Calculated lattice parameter a and band gap of crystals of space group P-3m1 that contain tellurium

We calculated the lattice parameter a and band gap of 6 crystals of space group P-3m1 that contain tellurium with rVV10. The calculations used Quantum ESPRESSO 7.5. The table gives the results. Unlike the other columns, the mean atomic mass needs no calculation. The formula gives it.

```
crystal    a (Å)  mean atomic mass (u)  band gap (eV)
TaWTe4      3.67                   146           0.00
Au2Ge2Te5   4.28                   131           0.00
Ga2Ge2Te5   4.20                   103           0.00
GeBi4Te7    4.46                   150           0.35
Ge2Bi2Te5   4.40                   133           0.51
Y2Ge2Te5    4.36                   107           0.88
```

The lattice parameter a is largest for GeBi4Te7, at 4.46 Å, and smallest for TaWTe4, at 3.67 Å. A trend links the two properties. When the lattice parameter a is larger, the band gap is usually larger as well. An exception is GeBi4Te7. Its lattice parameter a of 4.46 Å is larger than the 4.36 Å of Y2Ge2Te5. Its band gap of 0.35 eV is smaller than the 0.88 eV of Y2Ge2Te5.